Calculated elastic constant C13 and formation energy for crystals that contain tin

Calculations with MACE-MPA-0 in MACE give the elastic constant C13 and formation energy of the 13 crystals that contain tin shown in the table.

```
crystal     structure  C13 (GPa)  formation energy (eV/atom)
FeRe2SnC       P4/mmm        244                      0.2896
MoSn2          P6_222         74                      0.2247
Mn3Fe3GeSn      P-6m2         35                      0.0379
LiAu2Sn2Pb        R3m         40                     −0.2588
GeSnS2         P4/mmm         28                     −0.2722
Sn2SeS           R-3m         44                     −0.4166
Sn3PbS4          R-3m         46                     −0.4358
Sn4PbSe5       I4/mmm         16                     −0.4611
MgSnTeS        P4/mmm         19                     −0.6191
TiSnS            P3m1         −4                     −0.6605
Na2CdSnO4       P-6m2         31                     −1.4812
ZnIn2SnO6          R3         85                     −1.6932
CaTi2SnO6      P4/mmm        115                     −2.7929
```

Within this set, the formation energy does not follow the elastic constant C13 in any clear way. Calculations of this kind do not show whether all of these crystals can be made. Some of them exist only on paper.